## Point defects in crystals that contain titanium: maximum shift of a host atom and defect formation energy

Below are the maximum shift of a host atom and defect formation energy of 15 point defects in crystals that contain titanium, as calculated using PET-OMat-S in UPET.

| crystal | crystal structure | defect | max. shift of a host atom (Å) | defect formation energy (eV) |
|---|---|---|---|---|
| TiGa3 | I4/mmm | H interstitial, cell of 37 atoms | 0.10 | 0.57 |
| TiAl3 | C2/m | Ti-on-Al antisite (next to 7 Al and 5 Ti), cell of 24 atoms | 0.05 | −0.36 |
| TiNbO4 | Pmma | Ti vacancy, cell of 23 atoms | 0.46 | 3.81 |
| TiSiO4 | I-4m2 | Ti interstitial, −1.5% biaxial strain in the (001) plane, cell of 25 atoms | 0.51 | 2.83 |
| NaTiO2 | R-3m | Ti vacancy, cell of 27 atoms | 0.22 | 1.01 |
| TiTaSi2 | R-3m | Ti-on-Ta antisite, cell of 28 atoms | 0.03 | −0.76 |
| Ti2Ni | antifluorite | Ti vacancy, cell of 23 atoms | 0.23 | 1.11 |
| HfTi2NbN4 | Pmm2 | Nb vacancy, cell of 31 atoms | 0.09 | 1.01 |
| TiSi2 | Cmcm | B interstitial, cell of 31 atoms | 0.25 | 2.02 |
| TiNbB2 | Amm2 | B vacancy (site 2 of 2), cell of 27 atoms | 0.14 | 3.08 |
| Ti6AlTlN2 | Fm-3m | Tl vacancy, cell of 39 atoms | 0.07 | 1.77 |
| TiPt8 | I4/mmm | Pt vacancy (next to 10 Pt and 2 Ti), cell of 26 atoms | 0.11 | 1.18 |
| Ti4NbN5 | R-3m | Nb-on-Ti antisite (site 2 of 2), cell of 40 atoms | 0.10 | 1.64 |
| TiCoSb | half-Heusler | Ti-on-Sb antisite, cell of 24 atoms | 0.11 | 2.34 |
| ZrTiH2 | Pmmm | Zr-on-Ti antisite, cell of 32 atoms | 0.11 | −0.10 |

Of the crystals listed, the Ti vacancy in TiNbO4 has the highest defect formation energy (3.81 eV) and the Ti-on-Ta antisite in TiTaSi2 the lowest (−0.76 eV). On the whole, crystals with a higher defect formation energy also have a larger maximum shift of a host atom.

Compare the Tl vacancy in Ti6AlTlN2 with the Zr-on-Ti antisite in ZrTiH2: defect formation energy 1.77 eV against −0.10 eV, maximum shift of a host atom 0.07 Å against 0.11 Å. Here the higher defect formation energy comes with a smaller maximum shift of a host atom, contrary to the tendency. Splitting the table, the 3 crystals that contain oxygen give a mean defect formation energy of 2.55 eV and the others 1.12 eV. The defects are neutral, and their energies are for atoms exchanged with the pure elements.